## Computed distance to the site's neighbours and substitution energy for zinc-doped crystals

The distance to the site's neighbours and substitution energy of 13 zinc-doped crystals were computed with MACE-MPA-0 in MACE 0.3.16. The table collects the results.

| crystal | crystal structure | defect | mean distance to neighbours (Å) | substitution energy (eV) |
|---|---|---|---|---|
| GaInSe2 | – | Zn-doped, sheet, cell of 32 atoms | 2.5183 | 0.093 |
| Ga3Pt5 | Cmmm | Zn-doped, cell of 32 atoms | 2.7983 | 0.121 |
| MnCuAs | Pnma | Zn-doped, cell of 24 atoms | 2.8066 | 0.350 |
| Hf4Al3 | P6/mmm | Zn-doped, cell of 28 atoms | 2.9216 | 0.378 |
| CoSi2 | I4/mmm | Zn-doped, +1% biaxial strain in the (001) plane, cell of 24 atoms | 2.3998 | 0.967 |
| Al3Co | P4/mmm | Zn-doped, cell of 32 atoms | 2.6323 | 1.229 |
| AlPt2 | Pnma | Zn-doped, cell of 24 atoms | 2.7100 | 1.358 |
| Al4NiPtIrRu | Pmmm | Zn-doped, cell of 32 atoms | 2.8070 | 1.937 |
| AlGa2InO6 | Cm | Zn-doped, cell of 40 atoms | 2.0226 | 1.946 |
| AlGaO3 | R3c | Zn-doped, cell of 40 atoms | 2.1064 | 2.239 |
| Sc2Al2InN5 | R-3m | Zn-doped, cell of 40 atoms | 2.2143 | 2.903 |
| Al5InN6 | P3m1 | Zn-doped, cell of 48 atoms | 2.0331 | 3.538 |
| TiAl2O5 | Cmcm | Zn-doped, cell of 48 atoms | 2.1025 | 5.259 |

In general, a larger distance to the site's neighbours goes with a lower substitution energy, with some exceptions. An exception is Zn-doped Al4NiPtIrRu. Its distance to the site's neighbours is larger than that of Zn-doped GaInSe2 (2.8070 Å against 2.5183 Å), but its substitution energy is higher: 1.937 eV against 0.093 eV. The 3 crystals that contain oxygen have a mean distance to the site's neighbours of 2.0772 Å. The others have a mean of 2.5841 Å. The largest distance to the site's neighbours in the table is that of Zn-doped Hf4Al3, 2.9216 Å. The smallest is that of Zn-doped AlGa2InO6, 2.0226 Å. Zn-doped AlGaO3 and Zn-doped TiAl2O5 have nearly the same distance to the site's neighbours, 2.1064 Å and 2.1025 Å. Their substitution energies differ clearly, 2.239 eV against 5.259 eV. All defects are neutral, and their energies refer to exchange of atoms with the pure elements.